For 12 point defects in crystals that contain indium, the table gives the change in volume per atom, substitution energy and distance to the site's neighbours. These are calculated values, obtained with PBE in VASP.

| crystal | crystal structure | defect | change in volume (%) | substitution energy (eV) | mean distance to neighbours (Å) |
|---|---|---|---|---|---|
| In | bcc | Cd-doped, cell of 32 atoms | −0.5 | −0.041 | 3.251 |
| VInCd2As4 | I-4 | Tl-doped, cell of 32 atoms | 0.7 | 0.225 | 2.770 |
| InSb | wurtzite | Zn-doped, cell of 36 atoms | −1.4 | 0.379 | 2.699 |
| GaInAsP | R3m | Sn-doped, cell of 32 atoms | 2.3 | 1.822 | 2.699 |
| Al2Ga2InSb5 | R3m | Sn-doped, cell of 40 atoms | −0.1 | 0.721 | 2.670 |
| YAlInN3 | P3m1 | Si-doped, cell of 24 atoms | 10.6 | 4.507 | 2.634 |
| GaInAs2 | P-4m2 | S-doped, cell of 32 atoms | 0.3 | 0.028 | 2.612 |
| Ga4InAs3P2 | R3m | Ge-doped, cell of 40 atoms | −0.3 | 0.600 | 2.502 |
| GaInP2 | R3m | Si-doped, +1.5% biaxial strain in the (0001) plane, cell of 28 atoms | 0.3 | 1.560 | 2.500 |
| InTlCu2Se4 | I-4 | Pt-doped, cell of 32 atoms | 1.1 | 0.970 | 2.473 |
| Sc3InN4 | P4/mmm | O-doped, cell of 32 atoms | −0.3 | −2.807 | 2.311 |
| Al3Ga2InN6 | Cm | Pb-doped, cell of 24 atoms | 5.2 | 4.399 | 2.227 |

By and large, the change in volume per atom and the substitution energy rise together here: where the change in volume per atom is larger, the substitution energy is usually higher too. The trend does not hold for Tl-doped VInCd2As4 compared with Sn-doped Al2Ga2InSb5. Although Tl-doped VInCd2As4 has the larger change in volume per atom, 0.7 % against −0.1 %, its substitution energy of 0.225 eV is lower than the 0.721 eV of Sn-doped Al2Ga2InSb5. At 10.6 %, Si-doped YAlInN3 tops the table in change in volume per atom, while Zn-doped InSb sits at the bottom with −1.4 %. A mean change in volume per atom of 5.2 % is found for the 3 crystals that contain aluminium, against 0.2 % for the remaining ones.